### Crystals that contain aluminium: band gaps

Using VASP and G0W0@r2SCAN, I worked out the band gaps of 10 crystals that contain aluminium. The results are gathered in the table. The atomic positions and cells had been relaxed with HSE06 before I ran these calculations. I include the mean atomic mass for reference. It depends only on the formula.

```
crystal        structure  band gap (eV)  mean atomic mass (u)
AlInSbAs            P3m1           0.72                 84.62
AlCuTe2            I-42d           2.10                 86.43
Al2AsP             P-4m2           2.17                 39.96
ScAlGa4In2As8         Pm           0.97                 73.74
AlCuTe2           Pmn2_1           0.67                 86.43
AlB3As2P2           Fmm2           1.41                 33.90
Al2CuAsS2          I-4m2           1.73                 42.76
BaTiAl2O6            R32           3.32                 33.52
Al2CuAsTe2         I-4m2           1.56                 74.61
Sc3Al3WO12            R3           5.43                 31.14
```

Sc3Al3WO12 has the largest band gap here (5.43 eV), while AlCuTe2 (Pmn2_1) sits at the other end with 0.67 eV. As a rule of thumb, the mean atomic mass and the band gap pull in opposite directions here: where the mean atomic mass is higher, the band gap tends to be smaller. The tendency does not hold for AlCuTe2 (I-42d) compared with ScAlGa4In2As8. Although the mean atomic mass of AlCuTe2 (I-42d) is higher (86.43 u against 73.74 u), its band gap, 2.10 eV, is larger than the 0.97 eV of ScAlGa4In2As8. A second exception involves Al2CuAsS2 and AlB3As2P2: Al2CuAsS2 has the higher mean atomic mass (42.76 u against 33.90 u), yet its band gap of 1.73 eV is larger than the 1.41 eV of AlB3As2P2. The 6 crystals that contain arsenic average 1.43 eV in band gap. The remaining ones average 2.88 eV.